Listed here are the Poisson's ratio, elastic constant C12 and formation energy of 11 crystals of space group R3m that contain selenium, as obtained from PET-MAD-S 1.6 calculations run in UPET 0.3.1.

| crystal | Poisson's ratio | C12 (GPa) | formation energy (eV/atom) |
|---|---|---|---|
| CuGeAsSe | 0.298 | 48.4 | −0.1922 |
| Ga4CdSb4Se | 0.272 | 30.0 | −0.3314 |
| NaSbTeSe | 0.269 | 21.0 | −0.6302 |
| NaBiTeSe | 0.259 | 20.1 | −0.7507 |
| Hg5Se4S | 0.378 | 37.8 | −0.2475 |
| MgHgTeSe | 0.344 | 33.1 | −0.7560 |
| InCuSeS | 0.342 | 46.2 | −0.5548 |
| Hf4Te3SeS4 | 0.247 | 25.0 | −1.4611 |
| NaAsTeSe | 0.336 | 34.9 | −0.4990 |
| Ge4SeS7 | 0.269 | 34.8 | −0.2679 |
| Zn5Te3Se2 | 0.279 | 33.2 | −0.6812 |

The highest elastic constant C12 in the table belongs to CuGeAsSe, at 48.4 GPa. The lowest belongs to NaBiTeSe, at 20.1 GPa. Crystals with a higher Poisson's ratio mostly have a higher elastic constant C12 as well. The tendency does not hold for MgHgTeSe and CuGeAsSe. With 0.344 against 0.298, MgHgTeSe has the higher Poisson's ratio, but with 33.1 GPa against 48.4 GPa, its elastic constant C12 is lower. Going down a group in the series NaAsTeSe 34.9 GPa, NaSbTeSe 21.0 GPa, NaBiTeSe 20.1 GPa, the elastic constant C12 decreases at every step.